Calculations with PBE in the unnamed plane-wave code supply the density, formation energy and volume per atom of 11 crystals that contain mercury, which the following table sets side by side. The mean atomic mass does not come from the calculations. It follows directly from the chemical formula.

| crystal | mean atomic mass (u) | density (g/cm³) | formation energy (eV/atom) | volume per atom (Å³) |
|---|---|---|---|---|
| NaSc3HgAs4 (P-43m) | 73 | 4.40 | -0.5304 | 27.617 |
| Li4MgHg3 (Im-3m) | 82 | 7.35 | -0.3142 | 18.473 |
| NaSc3HgSb4 (P-43m) | 94 | 4.59 | -0.2991 | 33.978 |
| Na3Hg2 (P4/mbm) | 94 | 5.31 | -0.2061 | 29.431 |
| NaScInHg (P4/nmm) | 96 | 6.85 | -0.2425 | 23.228 |
| CaMg2HgTe4 (R3m) | 100 | 5.73 | -0.7642 | 28.980 |
| NaAlHg2As2 (Ibam) | 100 | 6.50 | -0.1645 | 25.592 |
| ZnCd2HgSe4 (Pc) | 101 | 5.92 | -0.5313 | 28.273 |
| Hg5PbS6 (Pm) | 117 | 6.90 | -0.1767 | 28.146 |
| ZnHg2Se3 (C2) | 117 | 7.15 | -0.3098 | 27.243 |
| HgPbS2 (I4/mcm) | 118 | 8.32 | -0.1844 | 23.547 |

The density ranges from 4.40 g/cm³ for NaSc3HgAs4 up to 8.32 g/cm³ for HgPbS2. The table shows an opposing tendency: a larger volume per atom usually goes with a lower density. With a volume per atom of 28.980 Å³, CaMg2HgTe4 outranks NaSc3HgAs4 at 27.617 Å³. Its density, however, comes out higher: 5.73 g/cm³ for CaMg2HgTe4 against 4.40 g/cm³ for NaSc3HgAs4. CaMg2HgTe4 has the larger volume per atom, yet it is the denser of the two. The reason is that its atoms are heavier on average, at 100 u against 73 u for NaSc3HgAs4, and density is mean atomic mass divided by volume per atom. Split the table in two: 3 crystals contain scandium and average a density of 5.28 g/cm³, and the remaining ones average 6.65 g/cm³. With a volume per atom of 27.617 Å³ against 27.243 Å³, NaSc3HgAs4 and ZnHg2Se3 look alike, yet their densities differ clearly: 4.40 g/cm³ for NaSc3HgAs4, 7.15 g/cm³ for ZnHg2Se3.